# Net spin moment per atom and density of states near the Fermi level calculated for crystals of two elements

For 10 crystals of two elements, the net spin moment per atom and density of states near the Fermi level were calculated with r2SCAN+SOC, using VASP 6.6.1. The results are given in the table below. The structures used here come from an earlier relaxation with PBEsol.

```
crystal	net moment per atom (μB)	DOS within 0.2 eV of the Fermi level (states/eV per atom)
CeSi (Pnma)	0.5	2.2
CoNi (CsCl type)	1.3	1.2
MnPt7 (Cmmm)	0.6	1.0
TaFe3 (Cu3Au type)	1.2	0.8
NbFe3 (Cu3Au type)	1.2	0.8
Mn3Ge (P6_3/mmc)	1.4	0.8
MnSe (NiAs type)	2.2	0.5
CrS (NiAs type)	1.5	0.5
CoCu5 (C2/m)	0.3	0.4
MnB (Cmcm)	1.0	0.3
```

There is no clear connection between the net spin moment per atom and the density of states near the Fermi level of these crystals. Of the crystals in the table, CeSi has the highest density of states near the Fermi level, at 2.2 states/eV per atom, and MnB has the lowest, at 0.3 states/eV per atom.